Calculated maximum gap near the Fermi level and distance to the site's neighbours for point defects in crystals that contain yttrium

The table below lists the maximum gap near the Fermi level and distance to the site's neighbours of 10 point defects in crystals that contain yttrium, all calculated with r2SCAN in the unnamed plane-wave code.

| crystal | crystal structure | defect | max. gap near the Fermi level (eV) | mean distance to neighbours (Å) |
|---|---|---|---|---|
| Y2Ti2O7 | Fd-3m | N-doped, cell of 44 atoms | 1.583 | 1.97 |
| Y2Sc4O9 | R3 | 5.56% N | 2.033 | 2.36 |
| YScIn2N4 | R-3m | Mg-doped, cell of 32 atoms | 2.338 | 2.31 |
| Cs2LiYCl6 | Fm-3m | Rb-doped, cell of 40 atoms | 5.463 | 3.68 |
| Y2Si2O7 | C2/m | In-doped, cell of 44 atoms | 4.960 | 2.19 |
| YGaO3 | P6_3cm | Ge-doped, cell of 30 atoms | 3.220 | 1.93 |
| YSc3AlN5 | Cm | Mn-doped, cell of 30 atoms | 0.335 | 2.21 |
| Y2C3N6 | C2/m | Se-doped, cell of 33 atoms | 1.052 | 1.79 |
| Y6ScGaN8 | C2/m | 6.25% O | 0.852 | 2.46 |
| YN | rock salt | 6.25% Sr | 0.710 | 2.57 |

There is no clear trend linking distance to the site's neighbours and maximum gap near the Fermi level among the entries here.